11 films that contain germanium were calculated with PBEsol in GPAW. The table gives their density of states near the Fermi level and work function. Geometry relaxation was done separately, with r2SCAN.

| crystal | crystal structure | film | DOS within 0.2 eV of the Fermi level (states/eV per atom) | work function (eV) |
|---|---|---|---|---|
| GePb2C(11-20) | R3m | 6.1 Å | 0.327 | 3.21 |
| Pt2SiGe(100) | Pmn2_1 | 7.3 Å | 0.426 | 4.87 |
| TiNbGe4(110) | F222 | 8.6 Å | 0.709 | 4.13 |
| PtGe(001) | Pnma | 9.1 Å | 0.430 | 4.74 |
| HfTiSi2Ge2(110) | F222 | 10.7 Å | 0.470 | 4.08 |
| HfTiSiGe(010) | P2_1/m | 5.5 Å | 0.426 | 4.02 |
| Si3Ge2SnC2(11-20) | P3m1 | 5.4 Å | 0.326 | 4.64 |
| CaPd2Ge2(100) | I4/mmm | 4.3 Å | 0.700 | 4.08 |
| PdPtSiGe(010) | Pmc2_1 | 6.1 Å | 0.426 | 4.41 |
| V2Ru3Ge2(11-20) | R3m | 10.4 Å | 0.607 | 4.59 |
| Zr2TaGe2(101) | P4/mbm | 9.9 Å | 0.661 | 3.83 |

In this set, density of states near the Fermi level shows no clear dependence on work function. Of all entries, Pt2SiGe(100) reaches the largest work function (4.87 eV), while GePb2C(11-20) has the smallest (3.21 eV).